The elastic constant C33, Young's modulus and maximum zone-centre phonon frequency without LO shift of 12 crystals that contain selenium were calculated with SevenNet-0. The program was SevenNet. The results are in the table. The mean atomic mass needs no calculation of the crystal. The formula is enough.

| crystal | structure | mean atomic mass (u) | C33 (GPa) | Young's modulus (GPa) | max. phonon at Γ, no LO shift (cm⁻¹) |
|---|---|---|---|---|---|
| Li2TaNbSe6 | R3 | 76.2 | 61.59 | 18 | 256.0 |
| FeAuSe2 | R3m | 102.7 | 67.06 | 28 | 223.8 |
| LiGaSe2 | R3m | 58.7 | 45.15 | 32 | 350.0 |
| GaInSe3 | P6_3/mmc | 84.3 | 69.84 | 34 | 237.4 |
| MgCu2SeS2 | P3m1 | 49.1 | 88.73 | 35 | 341.8 |
| Mg2Cd2TeSe3 | P3m1 | 79.7 | 66.30 | 36 | 283.0 |
| MgAlGaSe4 | I-4 | 62.4 | 51.08 | 46 | 330.3 |
| MgZn5Cd2Se8 | P3m1 | 75.5 | 93.45 | 46 | 277.3 |
| Sb2SeO2 | I4/mmm | 70.9 | 106.95 | 66 | 349.1 |
| Ca3SeO2 | P-3m1 | 38.5 | 121.83 | 95 | 376.7 |
| Zr2SeC | P6_3/mmc | 68.4 | 273.35 | 177 | 415.1 |
| Ta2SeC | P-6m2 | 113.2 | 502.88 | 213 | 360.8 |

As a rule, the elastic constant C33 is higher in the crystals whose Young's modulus is higher. The rule is not strict. Not every pair follows the trend. Take MgAlGaSe4 and GaInSe3, with a Young's modulus of 46 GPa and 34 GPa. The elastic constant C33 values are 51.08 GPa and 69.84 GPa. So the elastic constant C33 of MgAlGaSe4 is lower, against the trend. The Young's modulus ranges from 18 GPa for Li2TaNbSe6 to 213 GPa for Ta2SeC.